The work function and density of states near the Fermi level of films with (001) faces

The table collects calculated work function and density of states near the Fermi level for 18 films with (001) faces. The method was revPBE, and the program GPAW 26.7.0. All structures had first been relaxed with PBE, and the calculations were then done on them.

| crystal | crystal structure | film | work function (eV) | DOS within 0.2 eV of the Fermi level (states/eV per atom) |
|---|---|---|---|---|
| AuSb2(001) | Pa-3 | 10.2 Å | 4.079 | 0.38 |
| Nb4AlTe8(001) | F-43m | 5.6 Å | 4.671 | 0.97 |
| GaW4S8(001) | F-43m | 4.9 Å | 4.344 | 0.38 |
| Ti2NbN3(001) | I4/mmm | 12.9 Å | 3.004 | 0.48 |
| WGe2(001) | I4/mmm | 16.6 Å | 4.385 | 0.64 |
| AgAuPd(001) | – | 12 Å, Ag at the surface | 4.131 | 0.40 |
| TiSi2(001) | Fddd | 10.7 Å | 3.599 | 0.61 |
| In(001) | bcc | 7.6 Å | 3.782 | 0.41 |
| IrSi(001) | Pnma | 6.3 Å | 4.725 | 0.39 |
| SnP(001) | rock salt | 22.4 Å | 4.143 | 0.41 |
| Au3Sn8Pb4(001) | – | 10 Å, Pb at the surface | 3.782 | 0.50 |
| Cu2As(001) | P4/nmm | 11.9 Å | 4.597 | 0.42 |
| HfSi(001) | Pnma | 10.5 Å | 3.927 | 0.61 |
| Au(001) | fcc | 14.6 Å | 4.599 | 0.24 |
| TiGe2(001) | Fddd | 4.4 Å | 3.715 | 0.58 |
| NiSi(001) | Pnma | 11.2 Å | 4.358 | 0.40 |
| Fe2Ni(001) | I4/mmm | 22.2 Å | 4.494 | 0.85 |
| YSb(001) | rock salt | 18.6 Å | 4.034 | 0.12 |

Knowing the work function of a crystal in this table tells us little about its density of states near the Fermi level. The work function of Nb4AlTe8(001) (4.671 eV) is close to that of IrSi(001) (4.725 eV). Their density of states near the Fermi level, however, differs clearly: 0.97 states/eV per atom against 0.39 states/eV per atom.